# Volume per atom, density, minimum direct gap and formation energy of crystals of space group P4/mmm

This table gives 16 crystals of space group P4/mmm and their volume per atom, density, minimum direct gap and formation energy. All values come from r2SCAN calculations run in the unnamed plane-wave code.

\begin{tabular}{lrrrr}
\hline
crystal & volume per atom (Å³) & density (g/cm³) & minimum direct gap (eV) & formation energy (eV/atom) \\
\hline
Sc3GaN4 & 10.96 & 4.9 & 0.6 & -1.6466 \\
SrCaTe2 & 35.21 & 4.5 & 2.1 & -1.9642 \\
Ba2NbAlO6 & 12.87 & 6.3 & 1.1 & -3.1702 \\
Mg3ZnO4 & 9.41 & 4.5 & 4.4 & -2.6132 \\
Ti2SnPbO6 & 12.10 & 7.1 & 1.5 & -2.4348 \\
BaHf2SnO6 & 14.29 & 8.2 & 3.3 & -3.0909 \\
LaSc2S4I & 30.78 & 3.3 & 1.0 & -2.0734 \\
BaZrAl2O6 & 10.47 & 6.0 & 2.5 & -3.1573 \\
Sr2CaHf3O9 & 13.85 & 7.2 & 4.6 & -3.5687 \\
La2ScAlO6 & 12.08 & 6.1 & 3.4 & -3.6180 \\
LaSc2S4Br & 29.51 & 3.1 & 1.0 & -2.1561 \\
Ca3BN3 & 14.58 & 2.8 & 0.9 & -1.2686 \\
LaSc2S4Cl & 28.67 & 2.8 & 1.0 & -2.2190 \\
Sr2ZrHfO6 & 14.12 & 6.4 & 4.3 & -3.5800 \\
Ba3Zr2HfO9 & 14.77 & 6.9 & 4.0 & -3.6175 \\
LuYSc2O6 & 12.56 & 5.9 & 3.0 & -3.2847 \\
\hline
\end{tabular}

The table shows a tendency. The higher the formation energy, the smaller the minimum direct gap, in most cases. Mg3ZnO4 goes against this tendency when set beside LuYSc2O6. Its formation energy is higher (−2.6132 eV/atom against −3.2847 eV/atom). Its minimum direct gap is larger (4.4 eV against 3.0 eV). The minimum direct gap ranges from 0.6 eV for Sc3GaN4 to 4.6 eV for Sr2CaHf3O9. Averaged over the 4 crystals that contain hafnium, the minimum direct gap is 4.0 eV. Averaged over the others, it is 1.9 eV.